We look at 10 point defects in crystals that contain magnesium. The table gives their maximum atomic spin moment and maximum gap near the Fermi level. The values were calculated in GPAW with PBE.

```
crystal    crystal structure                                                              defect  max. spin moment of an atom (μB)  max. gap near the Fermi level (eV)
RbMgF3      cubic perovskite                                        Rb vacancy, cell of 34 atoms                              0.04                               6.985
MgCdSn2O6                 R3                   Mg-on-Sn antisite (site 1 of 2), cell of 40 atoms                              0.13                               1.580
MgSiN2                Pna2_1                           N vacancy (site 1 of 2), cell of 31 atoms                              0.14                               1.768
Mg2SiO4               spinel                                        Mg vacancy, cell of 27 atoms                              0.17                               4.497
MgCdS2                   R3m                                          As-doped, cell of 28 atoms                              0.19                               1.295
MgZnSe2                  R3m                                          Sb-doped, cell of 28 atoms                              0.19                               0.996
MgCdTeS                 P3m1  Cu-doped, +1% biaxial strain in the (0001) plane, cell of 36 atoms                              0.23                               0.334
MgZn5S6                 P3m1                                           P-doped, cell of 36 atoms                              0.23                               1.682
MgTe                wurtzite                                          Bi-doped, cell of 36 atoms                              0.24                               1.105
MgZnO2                Pmn2_1                                          Cu-doped, cell of 32 atoms                              0.60                               1.082
```

The maximum atomic spin moment ranges from 0.04 μB for the Rb vacancy in RbMgF3 to 0.60 μB for Cu-doped MgZnO2. There is a trend. A larger maximum atomic spin moment tends to go with a smaller maximum gap near the Fermi level. The trend fails for the Mg vacancy in Mg2SiO4 and the Mg-on-Sn antisite in MgCdSn2O6. Their maximum atomic spin moment values are 0.17 μB and 0.13 μB. Their maximum gap near the Fermi level values are 4.497 eV and 1.580 eV. The maximum gap near the Fermi level of the Mg vacancy in Mg2SiO4 is larger, although its maximum atomic spin moment is larger. The mean maximum atomic spin moment is 0.34 μB for the 3 crystals that contain zinc. For the others it is 0.16 μB.